## The elastic constant C13, elastic constant C44 and minimum optical phonon frequency of crystals of three elements

The following table gathers 9 crystals of three elements. For each of them, the elastic constant C13, elastic constant C44 and minimum optical phonon frequency were obtained by calculation with PET-OMat-S in UPET.

```
crystal    structure  C13 (GPa)  C44 (GPa)  min. optical phonon at Γ (cm⁻¹)
ZnFeCo2       P4/mmm     137.73      116.4                           179.14
Ti5Al10Co       P4mm      72.78       88.9                            90.41
Co3PdSi4          R3     139.85       77.2                           128.92
NiCu2Ag       I4/mmm     127.62       67.4                           137.60
Ca2PbN2       I4/mmm      39.71       52.4                           -52.13
Ti2CoPt       P4/mmm     141.49       33.8                           113.31
Ga4B3Sb7         R3m      33.27       30.5                            26.16
Ag2AuPd        P-6m2      82.01       25.6                            36.34
Co7Pd2Sn3       P3m1     103.57       18.1                            34.97
```

On the whole, the minimum optical phonon frequency is higher where the elastic constant C13 is higher. This is a tendency, not a strict law. Ti2CoPt is an exception: its elastic constant C13 is higher than that of ZnFeCo2 (141.49 GPa against 137.73 GPa), yet its minimum optical phonon frequency is lower, 113.31 cm⁻¹ against 179.14 cm⁻¹. Where a frequency in the table carries a minus sign, the frequency is in fact imaginary. This indicates that the crystal is not stable in the structure used for the calculation.